This section treats 8 films with (100) faces. The table gives their mean nearest-neighbour distance and surface energy, each computed with PBEsol in VASP.

| crystal | crystal structure | film | mean nearest-neighbour distance (Å) | surface energy (J/m²) |
|---|---|---|---|---|
| Zn2CdSeS2(100) | Imm2 | 7.9 Å | 2.3389 | 0.41 |
| Ga3AsN2(100) | Imm2 | 3.4 Å | 1.9417 | 0.62 |
| Cu2AgSn(100) | Pmmn | 6.6 Å | 2.6679 | 0.97 |
| PtGe2(100) | Pnnm | 11.5 Å | 2.4553 | 1.70 |
| Al2Ni(100) | Immm | 4.7 Å | 2.5293 | 1.74 |
| CoCuSi2(100) | Pmn2_1 | 8.5 Å | 2.2501 | 1.97 |
| Pd8Mo(100) | I4/mmm | 8.2 Å | 2.6637 | 2.07 |
| CoNiCu2(100) | I-4m2 | 7.1 Å | 2.4108 | 2.19 |

We find no clear connection between the surface energy and the mean nearest-neighbour distance of these crystals. Among these crystals, Cu2AgSn(100) has the largest mean nearest-neighbour distance, 2.6679 Å, and Ga3AsN2(100) the smallest, 1.9417 Å.